Films with (001) faces: calculated maximum atomic spin moment and density of states near the Fermi level

This table lists 8 films with (001) faces together with their maximum atomic spin moment and density of states near the Fermi level, each computed with PBE as implemented in Quantum ESPRESSO. All structures had been optimised with PBEsol before the present calculations.

```json
[
  {"crystal": "Sr2VO4(001)", "crystal structure": "I4/mmm", "film": "6.3 Å", "max. spin moment of an atom (μB)": 0.558, "DOS within 0.2 eV of the Fermi level (states/eV per atom)": 0.39},
  {"crystal": "VO2(001)", "crystal structure": "P4_2/mnm", "film": "7.0 Å", "max. spin moment of an atom (μB)": 0.688, "DOS within 0.2 eV of the Fermi level (states/eV per atom)": 0.45},
  {"crystal": "Ni(001)", "crystal structure": "fcc", "film": "10.4 Å", "max. spin moment of an atom (μB)": 0.766, "DOS within 0.2 eV of the Fermi level (states/eV per atom)": 1.62},
  {"crystal": "Ni3Pd2(001)", "crystal structure": "–", "film": "9 Å, Pd at the surface", "max. spin moment of an atom (μB)": 0.795, "DOS within 0.2 eV of the Fermi level (states/eV per atom)": 1.49},
  {"crystal": "Co2Rh(001)", "crystal structure": "–", "film": "12 Å, Co at the surface", "max. spin moment of an atom (μB)": 1.822, "DOS within 0.2 eV of the Fermi level (states/eV per atom)": 1.43},
  {"crystal": "Mn2AlInGe2(001)", "crystal structure": "–", "film": "12 Å, In at the surface", "max. spin moment of an atom (μB)": 1.847, "DOS within 0.2 eV of the Fermi level (states/eV per atom)": 0.49},
  {"crystal": "CrFe2(001)", "crystal structure": "Fmmm", "film": "17.8 Å", "max. spin moment of an atom (μB)": 2.153, "DOS within 0.2 eV of the Fermi level (states/eV per atom)": 1.01},
  {"crystal": "CrGeTe2(001)", "crystal structure": "Pnnm", "film": "8.1 Å", "max. spin moment of an atom (μB)": 3.591, "DOS within 0.2 eV of the Fermi level (states/eV per atom)": 0.27}
]
```

Comparison of the density of states near the Fermi level with the maximum atomic spin moment reveals no consistent trend across these crystals. Across the table, the density of states near the Fermi level spans from 0.27 states/eV per atom in CrGeTe2(001) up to 1.62 states/eV per atom in Ni(001).